Point defects in crystals that contain boron: calculated distance to the site's neighbours and change in volume per atom

For 21 point defects in crystals that contain boron, the distance to the site's neighbours and change in volume per atom were calculated with PET-OMat-S using UPET 0.3.1, and the results are given below.

| crystal | crystal structure | defect | mean distance to neighbours (Å) | change in volume (%) |
|---|---|---|---|---|
| B3AsP2 | Imm2 | Sn-doped, cell of 30 atoms | 2.216 | 1.951 |
| AlBO3 | R-3c | Si-doped, cell of 40 atoms | 1.646 | 0.468 |
| LaB6 | Pm-3m | C-doped, cell of 28 atoms | 1.681 | -1.141 |
| InBP2 | P3m1 | Zn-doped, cell of 36 atoms | 2.338 | -2.235 |
| RhBO3 | R-3c | Ru-doped, cell of 40 atoms | 2.048 | 0.202 |
| Mg3BN3 | P6_3/mmc | 25% Ge | 1.800 | 2.575 |
| CoNi3B2 | Fmm2 | 16.7% Cu | 2.487 | 1.139 |
| CaPdBN | P4/nmm | Sr-doped, cell of 64 atoms | 2.704 | 0.586 |
| ScB2 | P6/mmm | P-doped, cell of 24 atoms | 1.954 | 2.604 |
| FeB4 | Pnnm | 12.5% P | 1.895 | 15.715 |
| Ag3BO3 | R-3c | Hg-doped, cell of 28 atoms | 2.553 | 0.827 |
| InBN2 | P-4m2 | Pb-doped, cell of 32 atoms | 2.186 | 1.116 |
| ScBO3 | R-3c | 25% Sn | 2.274 | 3.719 |
| InAg2BSe4 | I-4 | Tl-doped, cell of 32 atoms | 2.731 | 0.598 |
| CrBO3 | R-3c | H-doped, cell of 40 atoms | 1.292 | 0.490 |
| BaTiB2O6 | R-3 | Sb-doped, cell of 40 atoms | 2.011 | 1.692 |
| B5As2N3 | R3m | 16.7% Sn | 2.141 | 1.401 |
| B6AsP5 | Cm | C-doped, cell of 36 atoms | 1.714 | -2.475 |
| Mn2AlB2 | Cmmm | Co-doped, cell of 25 atoms | 2.141 | 0.204 |
| B5Sb2AsP2 | R3m | Sn-doped, cell of 30 atoms | 2.225 | -0.113 |
| GaBAs2 | P-4m2 | 10% Si | 2.377 | -0.228 |

Of all entries, Tl-doped InAg2BSe4 has the largest distance to the site's neighbours, 2.731 Å, and H-doped CrBO3 the smallest, 1.292 Å. Sorting by change in volume per atom gives no clear order in distance to the site's neighbours. Averaged over the 3 crystals that contain indium, the distance to the site's neighbours is 2.418 Å, compared with 2.064 Å for the rest.